For 8 crystals that contain tin, we calculated the elastic constant C11 and elastic constant C33 with PET-MAD-S 1.6 as implemented in UPET. The calculations do not provide the mean atomic mass. It is obtained from the formula of each crystal.

| crystal | structure | C11 (GPa) | C33 (GPa) | mean atomic mass (u) |
|---|---|---|---|---|
| Si3SnSe8 | P-4 | 40.9 | 40.4 | 69.6 |
| SrSn2 | P6/mmm | 53.5 | 42.7 | 108.3 |
| GeSn2Pb | P-4m2 | 71.2 | 58.7 | 129.3 |
| CdSn2As2 | R-3m | 88.6 | 67.2 | 99.9 |
| Mg2GeSnAs4 | I-4 | 78.0 | 69.1 | 67.5 |
| Ge2SnPb3 | P3m1 | 67.0 | 69.8 | 147.6 |
| CdSnTeS | P4/mmm | 75.0 | 135.4 | 97.7 |
| TaSi8SnC10 | R3m | 411.9 | 479.4 | 32.2 |

A higher elastic constant C33 generally goes with a higher elastic constant C11, although not in every case. A departure from this pattern appears for Ge2SnPb3 and CdSn2As2. The elastic constant C33 is higher for Ge2SnPb3 (69.8 GPa) than for CdSn2As2 (67.2 GPa), yet the elastic constant C11 is lower for Ge2SnPb3 (67.0 GPa) than for CdSn2As2 (88.6 GPa). Across the table, the elastic constant C33 spans from 40.4 GPa for Si3SnSe8 up to 479.4 GPa for TaSi8SnC10.

Whether all of these crystals can be made is not settled by such calculations. Some of them exist only on paper.